Calculated work function and density of states near the Fermi level of 14 films with (001) faces are given below. Method: PBEsol. Program: Quantum ESPRESSO 7.5. Structures: relaxed with PBE prior to these calculations.

\begin{tabular}{lrrrr}
\hline
crystal & crystal structure & film & work function (eV) & DOS within 0.2 eV of the Fermi level (states/eV per atom) \\
\hline
Zr2TiN3(001) & I4/mmm & 6.8 Å & 2.247 & 0.41 \\
ZrN(001) & rock salt & 13.8 Å & 2.393 & 0.30 \\
TiN(001) & rock salt & 6.4 Å & 2.988 & 0.40 \\
HfAl2Pd3(001) & – & 7 Å, Hf at the surface & 3.720 & 0.47 \\
Ta(001) & bcc & 6.6 Å & 3.937 & 1.28 \\
Mo(001) & bcc & 15.8 Å & 3.946 & 0.87 \\
Al2CuAg2(001) & – & 9 Å, Ag at the surface & 4.252 & 0.31 \\
Ni4Si3Ge(001) & – & 11 Å, Ge at the surface & 4.563 & 0.40 \\
Cu(001) & fcc & 7.3 Å & 4.620 & 0.32 \\
PdSi(001) & P2\_13 & 9.8 Å & 4.677 & 0.39 \\
PdSe2(001) & Pa-3 & 9.4 Å & 4.923 & 0.41 \\
LiNiO2(001) & I4\_1/amd & 8.3 Å & 4.954 & 0.50 \\
TaB(001) & rock salt & 13.8 Å & 4.963 & 0.18 \\
Pd(001) & fcc & 17.7 Å & 5.202 & 2.28 \\
\hline
\end{tabular}

In this table, work function does not follow density of states near the Fermi level in any clear way. Pd(001) has the highest density of states near the Fermi level in the table (2.28 states/eV per atom), TaB(001) the lowest (0.18 states/eV per atom).